Minimum optical phonon frequency, elastic constant C33, shear modulus and transverse speed of sound of crystals that contain antimony

Calculated values (PBE, VASP 6.6.1) of the minimum optical phonon frequency, elastic constant C33, shear modulus and transverse speed of sound are listed for 13 crystals that contain antimony.

```
crystal,structure,min. optical phonon at Γ (cm⁻¹),C33 (GPa),shear modulus (GPa),transverse speed of sound (km/s)
B4SbAsP2,R3m,94.0,334.1,121,5.2
Al4SbAsP2,P-42m,87.0,104.6,39,3.5
Al4SbAs2P,R3m,48.9,131.8,38,3.3
Al3SbAsP,P3m1,54.8,130.7,37,3.3
Al4Sb2AsP,R3m,43.7,121.4,34,3.1
Al2SbAs,R3m,59.8,115.0,33,2.9
AlGa2SbAs2,I-4m2,57.1,87.8,35,2.7
WMoSb2,P-6m2,137.8,279.4,73,2.6
In2SbAs,P-4m2,44.2,61.3,22,2.0
SrHfSb2Te2,P4mm,47.7,85.8,27,1.9
LiSbF4,R-3m,-196.3,50.8,14,1.8
K2Sn2SbAs,P3m1,30.5,32.4,14,1.8
In5Sb2As2P,R3m,26.9,86.1,16,1.8
```

Elastic constant C33 and shear modulus mostly rise together: a higher elastic constant C33 usually means a higher shear modulus. Al3SbAsP and Al4SbAsP2 go against this. Al3SbAsP has the higher elastic constant C33 (130.7 GPa against 104.6 GPa), yet its shear modulus is lower: 37 GPa against 39 GPa. The highest elastic constant C33 belongs to B4SbAsP2, at 334.1 GPa. The lowest belongs to K2Sn2SbAs, at 32.4 GPa. The phonon table uses negative numbers to denote imaginary frequencies. An imaginary frequency means the structure is unstable in the form considered.